For 8 crystals of space group P1 that contain nitrogen, the band gaps were calculated with PBE using SIESTA. The results are tabulated below. Before these runs, the structures had been relaxed using PBEsol. The mean atomic mass was added from the formula and did not come from the calculations.

```json
[
  {"crystal": "Ta4Nb2CN2", "mean atomic mass (u)": 105.5, "band gap (eV)": 0.00},
  {"crystal": "Ta4Nb2C2N", "mean atomic mass (u)": 105.3, "band gap (eV)": 0.00},
  {"crystal": "ZrHf2Sn3N8", "mean atomic mass (u)": 65.5, "band gap (eV)": 1.19},
  {"crystal": "ZrHf2Ge3N8", "mean atomic mass (u)": 55.6, "band gap (eV)": 2.28},
  {"crystal": "ZrHf2Si3N8", "mean atomic mass (u)": 46.0, "band gap (eV)": 2.64},
  {"crystal": "Mg4SiGeSn2N8", "mean atomic mass (u)": 34.2, "band gap (eV)": 2.19},
  {"crystal": "Mg4Si2GeSnN8", "mean atomic mass (u)": 28.5, "band gap (eV)": 2.82},
  {"crystal": "B3P2C6N", "mean atomic mass (u)": 15.0, "band gap (eV)": 1.64}
]
```

A larger band gap tended to go with a lower mean atomic mass in this table. One case ran the other way: ZrHf2Si3N8, with the larger band gap (2.64 eV against 1.64 eV for B3P2C6N), had a mean atomic mass of 46.0 u, higher than the 15.0 u of B3P2C6N. Averaged over the 3 crystals that contain carbon, the band gap was 0.55 eV, against 2.22 eV for the rest.

PBE usually underestimates band gaps compared with measurement.